### A table of crystals with the rock-salt structure with their longitudinal speed of sound and elastic constant C11

For 12 crystals with the rock-salt structure, the longitudinal speed of sound and elastic constant C11 were calculated with WC, using SIESTA 5.4.2, and are collected in the table that follows.

```
crystal  longitudinal speed of sound (km/s)  C11 (GPa)
LiH                                    11.0       91.7
TiC                                    10.2      553.3
VN                                      9.5      671.2
NbC                                     8.8      708.4
NbN                                     7.8      685.4
NiO                                     6.2      272.6
NaH                                     6.0       46.8
LaS                                     5.1      223.5
SnO                                     4.7      149.5
KH                                      4.4       31.4
RbH                                     2.8       25.0
CsH                                     2.4       26.8
```

Of the crystals in the table, LiH has the highest longitudinal speed of sound, at 11.0 km/s, and CsH the lowest, at 2.4 km/s. A general tendency may be observed here: the higher the elastic constant C11, the higher, as a rule, the longitudinal speed of sound. One exception is NbN. Its elastic constant C11 of 685.4 GPa exceeds the 91.7 GPa of LiH, while its longitudinal speed of sound, at 7.8 km/s, is lower than that of LiH, at 11.0 km/s. The longitudinal speed of sound decreases steadily along LiH 11.0 km/s, NaH 6.0 km/s, KH 4.4 km/s, RbH 2.8 km/s, CsH 2.4 km/s, where one element is replaced by the next one down its group.